The table holds 12 crystals with the wurtzite structure with their transverse speed of sound, lattice parameter a, elastic constant C44 and Poisson's ratio, all calculated with r2SCAN+D3(BJ) using VASP.

| crystal | transverse speed of sound (km/s) | a (Å) | C44 (GPa) | Poisson's ratio |
|---|---|---|---|---|
| CdTe | 1.53 | 4.6054 | 11.2 | 0.36 |
| InSb | 1.99 | 4.5986 | 17.8 | 0.28 |
| LiI | 1.26 | 4.4974 | 5.0 | 0.36 |
| AlSb | 2.74 | 4.3378 | 25.4 | 0.27 |
| CdSe | 1.61 | 4.3222 | 12.5 | 0.38 |
| GaSb | 2.46 | 4.2967 | 28.6 | 0.25 |
| InAs | 2.26 | 4.2896 | 23.3 | 0.29 |
| CuI | 1.61 | 4.2098 | 12.5 | 0.35 |
| LiBr | 1.56 | 4.1172 | 6.9 | 0.36 |
| CuBr | 1.41 | 3.9556 | 9.0 | 0.41 |
| InN | 2.86 | 3.5407 | 50.8 | 0.32 |
| GaN | 4.34 | 3.1816 | 100.5 | 0.26 |

As a rough rule, a higher transverse speed of sound comes with a higher elastic constant C44 in these crystals. I note AlSb as an exception. Against GaSb, it has the higher transverse speed of sound (2.74 km/s against 2.46 km/s), while its elastic constant C44 is lower (25.4 GPa against 28.6 GPa). The series AlSb 25.4 GPa, GaSb 28.6 GPa, InSb 17.8 GPa gives no steady trend in the elastic constant C44 down the group.